The volume per atom, Fermi velocity and formation energy of crystals that contain silver

Listed below are the volume per atom, Fermi velocity and formation energy of 11 crystals that contain silver, as calculated in GPAW with PBEsol.

| crystal | structure | volume per atom (Å³) | mean Fermi velocity (×10⁵ m/s) | formation energy (eV/atom) |
|---|---|---|---|---|
| Zr2NiAg | P4/mmm | 17.314 | 4.00 | -0.210 |
| AlAg | P3m1 | 16.364 | 7.98 | -0.048 |
| CoAg | NiAs type | 13.809 | 3.16 | 0.451 |
| CuAg3 | I4/mmm | 15.434 | 12.46 | 0.068 |
| GaAgRe2 | P4/mmm | 14.758 | 4.46 | 0.638 |
| AgMo | P4/mmm | 15.692 | 5.89 | 0.461 |
| AgPd2Bi | Heusler | 17.668 | 7.67 | -0.204 |
| Li2AgBi | Heusler | 18.147 | 7.28 | -0.351 |
| InAgSe2 | R3m | 27.402 | 2.94 | -0.305 |
| LiZn2Ag | Heusler | 14.454 | 12.52 | -0.172 |
| CuAg | P3m1 | 14.267 | 11.15 | 0.098 |

Of the crystals in the table, GaAgRe2 has the highest formation energy (0.638 eV/atom) and Li2AgBi the lowest (-0.351 eV/atom). Crystals with a higher formation energy tend to have a smaller volume per atom, although the relation is not strict. AgMo departs from this tendency: its formation energy is higher than that of LiZn2Ag (0.461 eV/atom against -0.172 eV/atom), yet its volume per atom is larger (15.692 Å³ against 14.454 Å³).